Crystals of space group Cmmm: lattice parameter c, Poisson's ratio, transverse speed of sound and density

Calculated values of lattice parameter c, Poisson's ratio, transverse speed of sound and density for 6 crystals of space group Cmmm follow. Method: r2SCAN+rVV10, program: unnamed code.

| crystal | c (Å) | Poisson's ratio | transverse speed of sound (km/s) | density (g/cm³) |
|---|---|---|---|---|
| ZrSi3O8 | 5.714 | 0.2545 | 5.9 | 4.685 |
| WMo2O9 | 3.788 | 0.2400 | 4.9 | 4.851 |
| SrCaZr2O6 | 4.155 | 0.2485 | 4.4 | 5.003 |
| W2MoO9 | 3.790 | 0.2400 | 4.6 | 5.664 |
| ZrGe3O8 | 5.968 | 0.2775 | 4.6 | 5.967 |
| CaZr2PbO6 | 4.164 | 0.2693 | 3.8 | 6.420 |

- The transverse speed of sound ranges from 3.8 km/s for CaZr2PbO6 to 5.9 km/s for ZrSi3O8.
- The density and the transverse speed of sound tend to move in opposite directions across the table.
- ZrGe3O8 and SrCaZr2O6 go against this: ZrGe3O8 has the higher density (5.967 g/cm³ against 5.003 g/cm³), yet its transverse speed of sound is higher, 4.6 km/s against 4.4 km/s.